Calculated values of band gap and net spin moment per atom across crystals that contain titanium

Below we give the band gap and net spin moment per atom for 20 crystals that contain titanium, as calculated with HSE06 in VASP. Before computing these values, we optimize the structures with r2SCAN. Unlike the other columns, the mean atomic mass is not a calculated result. It follows from the formula alone.

```
crystal       structure  band gap (eV)  net moment per atom (μB)  mean atomic mass (u)
TiNiO3              R-3           3.94                     0.400                    31
TiMnO3              R-3           3.38                     0.000                    30
TiBr2          fluorite           3.22                     0.667                    69
HfTi2VO8           Imm2           2.51                     0.083                    38
Ti3VO8             Immm           2.35                     0.083                    27
LaTi2AlO6        Pmn2_1           2.34                     0.200                    36
HfTiV2O8             Pm           2.21                     0.167                    38
Hf2TiNbO8         I-42m           2.17                     0.083                    52
TiFeO3              R3c           1.75                     0.800                    30
HfTiNbMoO8           P2           1.20                     0.250                    45
Ti2Cr2CuAgS8       Imm2           0.42                     0.429                    45
HfTi2NbO8          Imm2           0.00                     0.083                    41
Cs2TiPCl          P-6m2           0.00                     0.357                    76
TiVO4             I-4m2           0.00                     0.167                    27
TiNbO4            I-4m2           0.00                     0.157                    34
SrTiFe2O6        P4/mmm           0.00                     1.000                    34
Sr2TiRuO6          I4/m           0.00                     0.200                    42
TiNbV2O8           P2/m           0.00                     0.250                    31
TiIrO3              R3c           0.00                     0.200                    58
TiN             WC type           0.00                     0.466                    31
```

Of all entries, SrTiFe2O6 shows the largest net spin moment per atom, at 1.000 μB, while TiMnO3 shows the smallest net spin moment per atom, at 0.000 μB. The band gap and the net spin moment per atom show no clear relation in this table.

These calculations do not show whether all of these crystals can be made, and some of them exist only on paper.